**Crystals that contain scandium: formation energy, mean nearest-neighbour distance and band gap**

This table covers 8 crystals that contain scandium. It shows formation energy, mean nearest-neighbour distance and band gap. These were computed with PBEsol, using GPAW. The mean atomic mass does not depend on the method. It follows from the formula.

```
crystal      structure  mean atomic mass (u)  formation energy (eV/atom)  mean nearest-neighbour distance (Å)  band gap (eV)
SrSc2HfO6       P4/mmm                    45                     -2.9297                                2.118            1.7
ScZr3S4          Pm-3m                    56                     -1.6713                                2.578            0.0
YSc2InN4          Cmme                    44                     -1.4106                                2.255            0.7
YScV2Si4S4        I4mm                    40                     -0.9351                                2.523            0.0
YSc3In2P2N4       C2/m                    48                     -0.9433                                2.285            0.0
ScTaGa2Pt2      Pmc2_1                   126                     -0.7431                                2.585            0.0
Sc4AlN5           I4/m                    28                     -1.8572                                2.155            0.2
Sc2ZnPt        Heusler                    88                     -0.8227                                2.834            0.0
```

Sc2ZnPt has the largest mean nearest-neighbour distance, at 2.834 Å. SrSc2HfO6 has the smallest, at 2.118 Å. Mean nearest-neighbour distance and band gap tend to move in opposite directions. Where the mean nearest-neighbour distance is larger, the band gap is usually smaller. YSc2InN4 and Sc4AlN5 are one exception. The mean nearest-neighbour distance of YSc2InN4 is larger (2.255 Å against 2.155 Å). But its band gap is larger (0.7 eV against 0.2 eV).

Keep in mind that PBEsol usually gives band gaps smaller than the measured values.